Crystals that contain niobium: volume per atom and density

Calculated volume per atom and density of 14 crystals that contain niobium. Method r2SCAN+D3(BJ), program unnamed. Mean atomic mass follows from the formula, not from the calculations.

\begin{tabular}{lrrr}
\hline
crystal & volume per atom (Å³) & mean atomic mass (u) & density (g/cm³) \\
\hline
NbAsS4 (I-4) & 25.77 & 49 & 3.2 \\
TiNb4N5 (I4/mmm) & 10.39 & 49 & 7.8 \\
TiNb2N3 (Immm) & 10.20 & 46 & 7.5 \\
NbN (WC type) & 10.74 & 53 & 8.3 \\
Zr3TiNb2N6 (C2/m) & 11.10 & 49 & 7.4 \\
Nb2S3O (Pm) & 18.47 & 50 & 4.5 \\
Nb2SeS3 (P3m1) & 20.23 & 60 & 4.9 \\
KNbO3 (Amm2) & 12.86 & 36 & 4.6 \\
NbSnSeS3 (Cm) & 23.06 & 64 & 4.6 \\
Li2Nb4O11 (C2/m) & 13.11 & 33 & 4.2 \\
NbCl5 (P2\_1/c) & 29.13 & 45 & 2.6 \\
HfNbCN (P2\_1/m) & 11.42 & 74 & 10.8 \\
ZrNbN2 (P4/mmm) & 11.26 & 53 & 7.8 \\
NbC2 (P6/mmm) & 8.95 & 39 & 7.2 \\
\hline
\end{tabular}

Density tends to fall as volume per atom rises in this table. Against the trend, HfNbCN has a larger volume per atom than NbC2, 11.42 Å³ against 8.95 Å³, while its density of 10.8 g/cm³ is higher than the 7.2 g/cm³ of NbC2. HfNbCN takes up more volume per atom than NbC2 yet is denser. The reason is the mean atomic mass, 74 u against 39 u.